The table lists effective electron mass, effective hole mass and band gap for 10 crystals that contain lead, calculated with TPSS in VASP. The crystal structures were relaxed beforehand with PBEsol. The mean atomic mass is derived from the formula rather than computed.

| crystal | structure | electron mass (mₑ) | hole mass (mₑ) | mean atomic mass (u) | band gap (eV) |
|---|---|---|---|---|---|
| PbS2O5 | P2_1/c | 1.6 | 1.540 | 43.91 | 3.848 |
| Pb4Te3Se | R3m | 0.3 | 0.458 | 161.32 | 0.480 |
| Ba2TiPbO6 | Amm2 | 0.5 | 1.216 | 62.57 | 0.830 |
| ZrHfPb2O6 | I4mm | 0.3 | 0.559 | 78.01 | 2.223 |
| BePbSeS | P3m1 | 0.4 | 0.434 | 81.81 | 0.462 |
| CdPbSe2 | R-3m | 0.2 | 0.430 | 119.39 | 0.488 |
| ZrSnPb2O6 | I4mm | 0.3 | 0.653 | 72.03 | 2.388 |
| ZrHfSn2Pb4O12 | Amm2 | 0.3 | 0.627 | 76.40 | 2.396 |
| HgPbSeS | P3m1 | 0.1 | 0.741 | 129.71 | 0.487 |
| Si2SnPbO8 | Pm | 0.3 | 2.465 | 42.51 | 0.960 |

The mean atomic mass and the effective hole mass largely run against each other: a higher mean atomic mass usually comes with a smaller effective hole mass. The trend does not hold for HgPbSeS and ZrHfPb2O6. With 129.71 u against 78.01 u, the mean atomic mass of HgPbSeS is higher, while its effective hole mass, 0.741 mₑ against 0.559 mₑ, is larger. Pb4Te3Se is a further exception: its mean atomic mass is higher than that of CdPbSe2 (161.32 u against 119.39 u), yet its effective hole mass is larger (0.458 mₑ against 0.430 mₑ). Separating the 4 crystals that contain selenium gives a mean effective hole mass of 0.516 mₑ for them and 1.177 mₑ for the rest.

These results say nothing about whether each crystal can be made, and some of them exist only as calculated structures.